# Calculated transverse speed of sound and Young's modulus for crystals of space group Pmm2 that contain phosphorus

The following table gathers the transverse speed of sound and Young's modulus of 12 crystals of space group Pmm2 that contain phosphorus. All values come from calculations with PBE, carried out in GPAW 26.7.0.

| crystal | transverse speed of sound (km/s) | Young's modulus (GPa) |
|---|---|---|
| Al4As3P | 3.5 | 104.07 |
| Al4SbAsP2 | 3.5 | 99.65 |
| AlGaSbP | 3.0 | 91.29 |
| Ga4As3P | 3.0 | 104.28 |
| AlInAsP | 2.9 | 88.79 |
| Al2In2As3P | 2.8 | 84.99 |
| Al2In2SbAsP2 | 2.7 | 81.34 |
| ZnSnAsP | 2.7 | 86.34 |
| AlInSbP | 2.6 | 75.07 |
| CaCdPCl | 2.4 | 55.96 |
| AlGaBiP | 2.4 | 74.39 |
| SrCdPCl | 1.6 | 26.78 |

Averaging over the 7 crystals that contain arsenic, we obtain a transverse speed of sound of 3.0 km/s, whereas the rest of the table gives 2.4 km/s. We can see a general tendency here: where the transverse speed of sound is higher, the Young's modulus is mostly higher as well. Al4SbAsP2 is one case that doesn't fit. Its transverse speed of sound of 3.5 km/s is higher than the 3.0 km/s of Ga4As3P. Its Young's modulus of 99.65 GPa is lower than the 104.28 GPa of Ga4As3P.